Calculated values of the band gap and maximum atomic spin moment are presented for 6 crystals of space group C2/m that contain iodine. The calculations were carried out with VASP at the PBEsol level. Values of the mean atomic mass are derived from the formula rather than from the calculations.

| crystal | band gap (eV) | mean atomic mass (u) | max. spin moment of an atom (μB) |
|---|---|---|---|
| MnBiSe2I | 0.3 | 109.8 | 4.257 |
| MnSbSe2I | 0.3 | 92.3 | 4.248 |
| VCr2As2I2 | 0.0 | 79.8 | 3.133 |
| CrAs4H12ICl2 | 1.3 | 28.1 | 2.741 |
| CrP4H12ICl2 | 1.1 | 19.3 | 2.648 |
| CrH12IN4Cl2 | 2.2 | 15.9 | 2.842 |

A higher mean atomic mass is, for the most part, accompanied by a smaller band gap. One exception is MnBiSe2I relative to VCr2As2I2. The mean atomic mass is 109.8 u for MnBiSe2I and 79.8 u for VCr2As2I2, but the band gap of MnBiSe2I, 0.3 eV, is larger than the 0.0 eV of VCr2As2I2. Values of the band gap range from 0.0 eV for VCr2As2I2 to 2.2 eV for CrH12IN4Cl2.

Band gaps calculated with PBEsol are generally smaller than the measured values.